Computed formation energy and volume per atom of crystals that contain rhodium

Listed here are 12 crystals that contain rhodium together with their formation energy and volume per atom. The calculations used PBEsol as implemented in VASP 6.6.1.

| crystal | formation energy (eV/atom) | volume per atom (Å³) |
|---|---|---|
| ZnRh2O4 (spinel) | −1.009 | 10.95 |
| LaRhSb (P-62m) | −0.974 | 22.30 |
| HfRhGe (P-62m) | −0.925 | 16.00 |
| Al6Ni3PtRh2 (Pmm2) | −0.836 | 12.71 |
| Zr2AlRh4Sb (R-3m) | −0.834 | 16.21 |
| TaRh6W (P4/mmm) | −0.442 | 14.07 |
| RhTe2 (CdI2 type) | −0.412 | 23.34 |
| Li4CdRh2Pb (R3m) | −0.239 | 15.46 |
| Pt5Rh2Ru7 (P3m1) | 0.017 | 14.00 |
| Cu2Rh (CdI2 type) | 0.044 | 12.26 |
| PtRh2 (R32) | 0.055 | 14.07 |
| Cu7Rh (P-6m2) | 0.256 | 12.86 |

Sorting the table by volume per atom leaves the formation energy without any clear pattern. Of all entries, Cu7Rh has the highest formation energy (0.256 eV/atom) and ZnRh2O4 the lowest (−1.009 eV/atom).